Crystals with the zinc-blende structure: band gap, lattice parameter a and formation energy

7 crystals with the zinc-blende structure, band gap, lattice parameter a and formation energy. All values calculated with rVV10 in the unnamed plane-wave code.

| crystal | band gap (eV) | a (Å) | formation energy (eV/atom) |
|---|---|---|---|
| MgO | 3.4 | 4.6040 | −2.815 |
| AlN | 3.5 | 4.4109 | −1.508 |
| BN | 4.7 | 3.6384 | −1.230 |
| BP | 1.4 | 4.5652 | −0.426 |
| SiC | 1.6 | 4.3942 | −0.265 |
| GeS | 0.0 | 6.1114 | −0.120 |
| GeTe | 0.0 | 6.7711 | 0.154 |

The table shows a tendency toward a smaller lattice parameter a in crystals with a larger band gap. One exception: MgO, with band gap 3.4 eV, has a lattice parameter a of 4.6040 Å, while BP, with band gap 1.4 eV, has 4.5652 Å. So MgO has the larger band gap but its lattice parameter a is larger.